## Computed mean nearest-neighbour distance and surface energy of films that contain nickel

The table lists the mean nearest-neighbour distance and surface energy of 11 films that contain nickel. All values were calculated with PBE in VASP 6.6.1.

```
crystal        crystal structure    film  mean nearest-neighbour distance (Å)  surface energy (J/m²)
Ni2RuSi6(110)               Immm   9.5 Å                                 2.35                    1.2
NiPd(10-10)                P-3m1   7.0 Å                                 2.49                    1.4
Fe2NiRu(110)              P4/mmm   4.2 Å                                 2.45                    2.0
FeNi(10-10)                 R-3m   4.4 Å                                 2.41                    2.2
NiPdGe2(110)                Pmm2   9.7 Å                                 2.45                    0.6
FeNiPt(11-20)               P3m1   6.7 Å                                 2.46                    1.9
Al2NiRu(110)              P4/mmm   4.2 Å                                 2.50                    2.0
AlNi2Sb(110)                Pmm2   4.8 Å                                 2.46                    0.6
NiSbS(001)                 P2_13   8.9 Å                                 2.37                    0.4
Ni2Si(100)                  Pnma   7.5 Å                                 2.31                    1.8
NiPtSi2(010)              Pmc2_1  17.6 Å                                 2.34                    2.0
```

No clear connection between the surface energy and the mean nearest-neighbour distance appeared in these data. Averaged over the 3 crystals that contain iron, the surface energy was 2.0 J/m². For the remaining crystals the mean was 1.2 J/m². The highest surface energy in the table belonged to FeNi(10-10) (2.2 J/m²), the lowest to NiSbS(001) (0.4 J/m²).